For 7 nitrogen vacancies we have calculated the maximum atomic spin moment and maximum gap near the Fermi level with PBEsol, using CP2K 2026.2, and the results are collected in the following table.

```
crystal,crystal structure,defect,max. spin moment of an atom (μB),max. gap near the Fermi level (eV)
PdN2O6,–,"N vacancy, sheet, cell of 35 atoms",0.35,0.92
ScAl2GaN4,Pm,"N vacancy (next to 1 Al, 1 Ga and 2 Sc), cell of 31 atoms",0.30,1.33
TaNbAl2N4O2,P1,"N vacancy (site 1 of 4), cell of 29 atoms",0.44,1.51
Si3N4,P6_3/m,"N vacancy (site 2 of 2), cell of 27 atoms",0.26,2.24
Al2GaN3,Cmc2_1,"N vacancy (site 2 of 3), cell of 47 atoms",0.33,2.48
GaAl3N4,P-43m,"N vacancy, cell of 31 atoms",0.28,2.50
LiH2N,I-4,"N vacancy, cell of 31 atoms",0.23,2.71
```

The maximum gap near the Fermi level is largest for the N vacancy in LiH2N, where it reaches 2.71 eV, and smallest for the N vacancy in PdN2O6, where it comes to 0.92 eV. In most cases, a crystal with a larger maximum gap near the Fermi level has a smaller maximum atomic spin moment, though this should be read as a tendency rather than a strict rule. Looking closely, the N vacancy in TaNbAl2N4O2 and the N vacancy in PdN2O6 do not fit the pattern. The maximum gap near the Fermi level is 1.51 eV for the N vacancy in TaNbAl2N4O2 and 0.92 eV for the N vacancy in PdN2O6, while the maximum atomic spin moment is 0.44 μB for the N vacancy in TaNbAl2N4O2 and 0.35 μB for the N vacancy in PdN2O6, so the maximum atomic spin moment of the N vacancy in TaNbAl2N4O2 is larger.